## Crystals that contain magnesium: density, band gap and volume per atom

Listed below are 19 crystals that contain magnesium with their density, band gap and volume per atom. These are calculated values, obtained with r2SCAN in VASP 6.6.1. The mean atomic mass is simply derived from the formula and is not a calculated result.

```
crystal,structure,density (g/cm³),band gap (eV),mean atomic mass (u),volume per atom (Å³)
Mg2C3,C2/m,2.6,1.9,16.9,10.86
MgO,P6_3/mmc,3.1,4.1,20.2,10.92
Mg2Si,antifluorite,2.0,0.5,25.6,21.11
Mg2ZnO3,P-3m1,4.8,3.9,27.0,9.40
MgS,P6_3/mmc,2.2,3.6,28.2,21.01
MgS,wurtzite,2.1,4.1,28.2,22.58
MgS,rock salt,2.7,3.4,28.2,17.51
MgZn7O8,P3m1,5.3,1.5,38.1,11.86
Na4MgSn,F-43m,2.3,0.0,39.2,28.06
RbMgSbO3,Cm,3.5,3.6,46.6,22.18
MgSe,zinc blende,3.3,3.3,51.6,26.18
MgIn2N2,R-3m,6.4,0.6,56.4,14.56
Mg3CdSe4,I4/mmm,4.9,0.8,62.7,21.24
MgBe2Te3,P3m1,4.5,2.3,70.9,26.11
MgTe,P6_3/mmc,4.0,1.1,76.0,31.82
Mg3BiSb,P3m1,5.0,0.5,80.7,27.02
MgZnTe2,R3m,4.6,1.9,86.2,31.15
KMgI3,cubic perovskite,3.8,1.8,88.8,39.30
MgHgSe2,P-4m2,5.7,1.0,95.7,27.85
```

The volume per atom is largest for KMgI3 and smallest for Mg2ZnO3, at 39.30 Å³ and 9.40 Å³. There is a general tendency for the volume per atom to be larger where the mean atomic mass is higher.

This does not hold for MgIn2N2 and MgS (wurtzite). The mean atomic mass of MgIn2N2 is higher, at 56.4 u against 28.2 u, but its volume per atom is smaller, at 14.56 Å³ against 22.58 Å³. Comparing MgZn7O8 with Mg2Si gives a further counterexample: the mean atomic mass is 38.1 u for MgZn7O8 and 25.6 u for Mg2Si, whereas the volume per atom is 11.86 Å³ for MgZn7O8 and 21.11 Å³ for Mg2Si, so the volume per atom of MgZn7O8 is smaller despite its higher mean atomic mass. The mean volume per atom is 13.59 Å³ for the 4 crystals that contain oxygen, against 24.42 Å³ for the rest.